Computed mean nearest-neighbour distance, density and formation energy of crystals of three elements

Calculated mean nearest-neighbour distance, density and formation energy for 11 crystals of three elements are given in the table. The calculations used SevenNet-l3i5 as implemented in SevenNet.

\begin{tabular}{lrrrr}
\hline
crystal & structure & mean nearest-neighbour distance (Å) & density (g/cm³) & formation energy (eV/atom) \\
\hline
MgZn2Au3 & P-3m1 & 2.7558 & 12.25 & -0.361 \\
GaInBi2 & P3m1 & 2.8437 & 6.83 & 0.037 \\
Ge3SnO8 & Immm & 1.9222 & 6.14 & -1.576 \\
MgZn2O3 & I4/mmm & 2.1480 & 5.60 & -1.768 \\
SiGe3O8 & Pmm2 & 1.8464 & 5.59 & -1.837 \\
Cd3Te2Se & Cm & 2.7699 & 5.42 & -0.509 \\
ZrTiO4 & P4/mmm & 2.1467 & 5.39 & -2.983 \\
MgCd2Se3 & P6\_3mc & 2.6493 & 4.64 & -0.826 \\
Na3AsTe4 & P-42\_1c & 2.8468 & 4.33 & -0.537 \\
Ti2AlN & R3m & 2.2698 & 4.27 & -1.194 \\
Mg6Sb3As & R-3m & 2.7651 & 3.41 & -0.339 \\
\hline
\end{tabular}

The density ranges from 3.41 g/cm³ for Mg6Sb3As to 12.25 g/cm³ for MgZn2Au3. In this set of crystals, the density and the mean nearest-neighbour distance do not appear to be related in any clear way. Although the density is almost identical for Cd3Te2Se (5.42 g/cm³) and ZrTiO4 (5.39 g/cm³), the mean nearest-neighbour distance differs markedly: 2.7699 Å against 2.1467 Å.